**Point defects in crystals that contain arsenic: outward shift of the neighbours, density of states near the Fermi level and defect formation energy**

The following table covers 6 point defects in crystals that contain arsenic and gives their outward shift of the neighbours, density of states near the Fermi level and defect formation energy as calculated with LDA in CP2K.

```json
[
  {"crystal": "NaFeAs", "crystal structure": "P4/nmm", "defect": "Fe vacancy, cell of 23 atoms", "mean outward shift of neighbours (Å)": -0.083, "DOS within 0.4 eV of the Fermi level (states/eV per atom)": 0.60, "defect formation energy (eV)": 0.7},
  {"crystal": "Sc2ZrAs2Se2", "crystal structure": "Pmmm", "defect": "Se-on-As antisite (4-fold site), cell of 28 atoms", "mean outward shift of neighbours (Å)": 0.013, "DOS within 0.4 eV of the Fermi level (states/eV per atom)": 0.33, "defect formation energy (eV)": -1.4},
  {"crystal": "As", "crystal structure": "R-3m", "defect": "As vacancy, cell of 31 atoms", "mean outward shift of neighbours (Å)": -0.133, "DOS within 0.4 eV of the Fermi level (states/eV per atom)": 0.26, "defect formation energy (eV)": 1.6},
  {"crystal": "CuAsS", "crystal structure": "Pnma", "defect": "As vacancy, cell of 23 atoms", "mean outward shift of neighbours (Å)": -0.067, "DOS within 0.4 eV of the Fermi level (states/eV per atom)": 0.30, "defect formation energy (eV)": 1.5},
  {"crystal": "NiAs", "crystal structure": "NiAs type", "defect": "Ni vacancy, cell of 31 atoms", "mean outward shift of neighbours (Å)": -0.051, "DOS within 0.4 eV of the Fermi level (states/eV per atom)": 0.56, "defect formation energy (eV)": 0.8},
  {"crystal": "In3AsPN", "crystal structure": "P3m1", "defect": "N vacancy, cell of 23 atoms", "mean outward shift of neighbours (Å)": -0.022, "DOS within 0.4 eV of the Fermi level (states/eV per atom)": 0.20, "defect formation energy (eV)": 0.4}
]
```

Crystals with a higher defect formation energy mostly have a smaller outward shift of the neighbours. The As vacancy in CuAsS and the Fe vacancy in NaFeAs go the other way. The As vacancy in CuAsS has the higher defect formation energy, 1.5 eV against 0.7 eV, and still its outward shift of the neighbours is larger, −0.067 Å against −0.083 Å. The As vacancy in As has the highest defect formation energy in the table, at 1.6 eV, and the Se-on-As antisite in Sc2ZrAs2Se2 the lowest, at −1.4 eV. The energies listed are for neutral defects, with the pure elements as the source and sink of atoms.